The maximum zone-centre phonon frequency without LO shift and Poisson's ratio of crystals of space group C2 from calculation

This table holds calculated maximum zone-centre phonon frequency without LO shift and Poisson's ratio for 10 crystals of space group C2. The calculations used MACE-MPA-0 and were run in MACE. Unlike the other columns, the mean atomic mass follows from the formula alone and needs no calculation.

```
crystal     mean atomic mass (u)  max. phonon at Γ, no LO shift (cm⁻¹)  Poisson's ratio
LuYSi2O7                      39                                  1039           0.3046
Ge2CO6                        28                                   954           0.2737
YAlSi2O7                      26                                   950           0.2976
LaYTa2O8                      60                                   774           0.3069
ZrWBi2O8                      68                                   769           0.2936
Zr3Si3N8                      34                                   761           0.3198
AuPd5C2                       94                                   406           0.3931
Mg2SiSnAs4                    62                                   364           0.3496
K2FeCoSe4                     64                                   256           0.3294
AuSnAs                       130                                   204           0.3456
```

The Poisson's ratio and the maximum zone-centre phonon frequency without LO shift tend to move in opposite directions in this set. An exception to this is LuYSi2O7. Its Poisson's ratio (0.3046) is higher than that of ZrWBi2O8 (0.2936), yet its maximum zone-centre phonon frequency without LO shift (1039 cm⁻¹) is higher than the 769 cm⁻¹ of ZrWBi2O8. Of the crystals in the table, AuPd5C2 has the highest Poisson's ratio, at 0.3931, and Ge2CO6 has the lowest Poisson's ratio, at 0.2737. Crystals that contain oxygen (5 of them) average 0.2953 in Poisson's ratio, while the others average 0.3475.